**Calculated minimum optical phonon frequency, density and maximum zone-centre phonon frequency without LO shift of crystals of three elements**

Calculations with PBE in ABINIT have given us the minimum optical phonon frequency, density and maximum zone-centre phonon frequency without LO shift of 13 crystals of three elements, which are set out in the table below. The mean atomic mass in the table is not a result of the calculations but follows directly from the formula.

| crystal | structure | min. optical phonon at Γ (cm⁻¹) | density (g/cm³) | mean atomic mass (u) | max. phonon at Γ, no LO shift (cm⁻¹) |
|---|---|---|---|---|---|
| Cs2IBr | P4/mmm | 29 | 4.224 | 118.2 | 72.7 |
| ScNiSb | half-Heusler | 195 | 6.533 | 75.1 | 233.5 |
| Ca3SbAs | Pmm2 | 69 | 2.883 | 63.4 | 233.6 |
| ZrCoAs | half-Heusler | 212 | 7.505 | 75.0 | 244.7 |
| KYS2 | R-3m | 99 | 3.045 | 48.0 | 264.3 |
| GaAlSb2 | P-4m2 | 57 | 4.697 | 85.1 | 315.4 |
| GaInP2 | P3m1 | 58 | 4.329 | 61.6 | 339.0 |
| Ca3PN | Pm-3m | 92 | 2.615 | 33.0 | 365.7 |
| Al5InP6 | P31m | 86 | 2.779 | 36.3 | 437.0 |
| Al4AsP3 | P-4m2 | 96 | 2.663 | 34.5 | 451.2 |
| Rb2SiF6 | Fm-3m | 54 | 3.234 | 34.8 | 689.4 |
| GaBP2 | R3m | 128 | 3.671 | 35.6 | 713.9 |
| KNO3 | R3m | 73 | 2.008 | 20.2 | 1316.1 |

Looking across the table, the mean atomic mass and the maximum zone-centre phonon frequency without LO shift mostly move in opposite directions, so that a higher mean atomic mass usually comes with a lower maximum zone-centre phonon frequency without LO shift. Against this trend, GaAlSb2 combines a higher mean atomic mass than Ca3SbAs (85.1 u versus 63.4 u) with a maximum zone-centre phonon frequency without LO shift that is higher (315.4 cm⁻¹ versus 233.6 cm⁻¹).

A further exception appears in the comparison of GaBP2 with Ca3PN, where the higher mean atomic mass belongs to GaBP2 (35.6 u as opposed to 33.0 u) even though the maximum zone-centre phonon frequency without LO shift of GaBP2, 713.9 cm⁻¹, is higher than that of Ca3PN, 365.7 cm⁻¹. The highest maximum zone-centre phonon frequency without LO shift in the table belongs to KNO3 (1316.1 cm⁻¹), and the lowest to Cs2IBr (72.7 cm⁻¹). Since PBE typically overestimates volumes slightly, the densities it gives are slightly lower than measured.